Below are 11 crystals of space group Cm. The columns give their formation energy, density and volume per atom. These values come from PBE+D3(BJ) calculations in VASP 6.6.1. The mean atomic mass does not come from the calculations. The formula fixes it.

```
crystal       formation energy (eV/atom)  density (g/cm³)  mean atomic mass (u)  volume per atom (Å³)
ZrHfTiSe6                        −1.2512            6.355                  87.9                  23.0
Zr2TeSe3                         −1.2225            5.928                  91.2                  25.5
InBi2Sb3Te9                      −0.1791            7.096                 136.4                  31.9
Mo3Te2S4                         −0.7363            6.391                  74.6                  19.4
Al2GaInTeSe3                     −0.5157            4.619                  75.4                  27.1
NbWO4                            −2.0875            7.894                  56.8                  11.9
Hf2TiTe3Se3                      −1.0138            7.458                 113.8                  25.3
InBAsN                            0.3955            5.217                  53.6                  17.1
ZrPtTeSe3                        −0.7109            7.478                 108.5                  24.1
In3TeSeS                         −0.4272            5.284                  97.2                  30.5
ZnSnS2                           −0.5479            4.895                  62.1                  21.1
```

The largest volume per atom belongs to InBi2Sb3Te9, with 31.9 Å³. The smallest belongs to NbWO4, with 11.9 Å³. Crystals with a larger volume per atom mostly have a higher mean atomic mass as well. This is a tendency, not a strict rule. Compare Al2GaInTeSe3 with ZrPtTeSe3. The volume per atom is larger for Al2GaInTeSe3, at 27.1 Å³ against 24.1 Å³. The mean atomic mass of Al2GaInTeSe3, 75.4 u, is nevertheless lower than that of ZrPtTeSe3, 108.5 u. In3TeSeS and Hf2TiTe3Se3 are also an exception. In3TeSeS has the larger volume per atom, with 30.5 Å³ against 25.3 Å³. Yet its mean atomic mass is lower, with 97.2 u against 113.8 u. Split the table by whether the crystals contain tellurium. The 7 that do have a mean volume per atom of 26.3 Å³. The rest have 18.3 Å³.